The table below lists the maximum gap near the Fermi level, change in volume per atom, distance to the site's neighbours and substitution energy of 15 tin-doped crystals, calculated with r2SCAN in the unnamed code.

```
crystal	crystal structure	defect	max. gap near the Fermi level (eV)	change in volume (%)	mean distance to neighbours (Å)	substitution energy (eV)
LaInCu2O4	C2/m	Sn-doped, cell of 32 atoms	1.26	-1.4	2.1229	1.2
Al2Ga2InSb5	R3m	Sn-doped, cell of 40 atoms	0.46	0.0	2.6426	0.9
MgZn3Cd2O6	Cm	Sn-doped, cell of 36 atoms	0.61	0.1	2.1025	0.2
ScAlIn2N4	P2/m	Sn-doped, −1% biaxial strain in the (001) plane, cell of 32 atoms	1.51	0.7	2.2112	1.6
Mg2TaN3	C2/m	Sn-doped, cell of 36 atoms	1.89	0.9	2.1831	6.0
CdSe	wurtzite	Sn-doped, cell of 36 atoms	0.29	1.5	2.8036	3.7
AlInB2P4	Amm2	Sn-doped, cell of 32 atoms	0.55	1.5	2.4769	2.5
ZnGeAs2	I-42d	Sn-doped, cell of 32 atoms	0.54	1.5	2.5979	0.0
In4AsP3	P-43m	Sn-doped, cell of 32 atoms	0.41	2.1	2.7410	1.8
BaCd2P2	P-3m1	Sn-doped, cell of 30 atoms	0.62	2.2	2.8312	1.9
NbGa2SbO8	Cm	Sn-doped, cell of 48 atoms	2.55	2.4	2.0551	2.1
SiB3	Imma	Sn-doped, cell of 32 atoms	1.25	2.5	2.1809	1.1
SiN2	Pa-3	Sn-doped, cell of 48 atoms	5.26	3.0	2.0724	4.8
ScAlIn2O6	R3	Sn-doped, cell of 40 atoms	2.95	3.4	2.0900	5.3
SiO2	P3_221	Sn-doped, cell of 27 atoms	4.90	4.4	1.9196	5.0
```

Compare the distance to the site's neighbours and maximum gap near the Fermi level columns: a larger distance to the site's neighbours tends to go with a smaller maximum gap near the Fermi level. Sn-doped MgZn3Cd2O6 and Sn-doped ScAlIn2N4 break the rule: Sn-doped ScAlIn2N4 has a larger distance to the site's neighbours (2.2112 Å against 2.1025 Å) and still a larger maximum gap near the Fermi level (1.51 eV against 0.61 eV). Start with the extremes: the distance to the site's neighbours is largest for Sn-doped BaCd2P2, at 2.8312 Å, and smallest for Sn-doped SiO2, at 1.9196 Å. The defect energies are for neutral defects, with atoms exchanged with the pure elements.